### Mean nearest-neighbour distance, density and formation energy across a set of crystals that contain tellurium

The table summarizes SevenNet-0 results from SevenNet for the mean nearest-neighbour distance, density and formation energy of 15 crystals that contain tellurium.

```
crystal	structure	mean nearest-neighbour distance (Å)	density (g/cm³)	formation energy (eV/atom)
Cd5Te4S	R3m	2.777	5.34	-0.49
PbBi2Te4	I-4m2	3.143	7.12	-0.22
MgZnTe2	P3m1	2.723	4.48	-0.69
NaTe2O6	Fd-3m	2.121	4.38	-1.10
Cd3Te2Se	I4/mmm	2.928	6.76	-0.36
Y2Te2O	P-6m2	2.740	5.34	-1.95
CdPbTe2	I4/mcm	3.053	7.52	-0.31
Mg2ZnCdTe4	P3m1	2.776	4.54	-0.69
Th2SbPTe2	P-4m2	3.132	8.61	-1.10
NiTe2	CdI2 type	2.597	7.48	-0.25
Cd4TeSeS2	Pmmm	2.830	6.29	-0.41
MgSnPb3Te2Se3	Cm	2.908	6.95	-0.58
MgCd3Te2Se2	P3m1	2.720	4.98	-0.69
MgSn2Pb2Te2Se3	Cm	2.874	6.55	-0.55
Ga2TeSeS	Cc	2.409	4.36	-0.56
```

At one end of the range sits PbBi2Te4, with a mean nearest-neighbour distance of 3.143 Å. At the other end is NaTe2O6, with 2.121 Å. Looking down the table, the crystals with a higher density mostly show a larger mean nearest-neighbour distance as well. Still, there are departures from the trend, such as NiTe2 and Cd5Te4S. Here NiTe2 has the higher density, at 7.48 g/cm³ against 5.34 g/cm³, while its mean nearest-neighbour distance is smaller, at 2.597 Å against 2.777 Å.